The table below lists the substitution energy, change in volume per atom and distance to the site's neighbours of 15 point defects in crystals that contain silicon, all calculated with PET-OMAD-S in UPET.

```
crystal      crystal structure                      defect  substitution energy (eV)  change in volume (%)  mean distance to neighbours (Å)
Ti8Si7Ge                  C2/m  As-doped, cell of 32 atoms                     0.130                 1.404                             2.80
Ni6Pt2Si3Ge                 Pm  Ga-doped, cell of 24 atoms                     0.252                -0.314                             2.57
ZrCuSiAs                P4/nmm  Hf-doped, cell of 32 atoms                     0.342                -0.178                             2.76
Si3Ge5                      Cm  As-doped, cell of 32 atoms                     0.399                 0.822                             2.49
Si4Ge                     R-3m  As-doped, cell of 30 atoms                     0.406                 0.080                             2.42
Si7Ge                       Pm  Sn-doped, cell of 32 atoms                     0.494                 1.453                             2.53
SiGe                        Pm  In-doped, cell of 32 atoms                     0.711                 1.804                             2.56
Si3Ge2                      Cm  Sb-doped, cell of 30 atoms                     0.831                 2.134                             2.59
WSi2                    I4/mmm  Zn-doped, cell of 48 atoms                     0.934                 0.254                             2.63
SiGeO4                    Cmmm  Al-doped, cell of 24 atoms                     1.123                 2.001                             1.88
LaRu2Si2                I4/mmm  Ag-doped, cell of 25 atoms                     1.159                 0.481                             2.52
Si4Ge3C                  P-43m  Bi-doped, cell of 32 atoms                     1.454                 3.057                             2.48
Si3Ge                     P3m1  Mg-doped, cell of 36 atoms                     1.782                 1.751                             2.55
Si2GeC                      Cm  Bi-doped, cell of 32 atoms                     1.807                 1.483                             2.69
RuSi                     P2_13  Sb-doped, cell of 32 atoms                     2.035                 2.251                             2.79
```

- Knowing the distance to the site's neighbours of a crystal here does not tell you much about its change in volume per atom.
- Ga-doped Ni6Pt2Si3Ge and Sb-doped Si3Ge2 have nearly the same distance to the site's neighbours, 2.57 Å and 2.59 Å, but clearly different values of the change in volume per atom, -0.314 % and 2.134 %.
- The largest distance to the site's neighbours belongs to As-doped Ti8Si7Ge, with 2.80 Å, and the smallest distance to the site's neighbours to Al-doped SiGeO4, with 1.88 Å.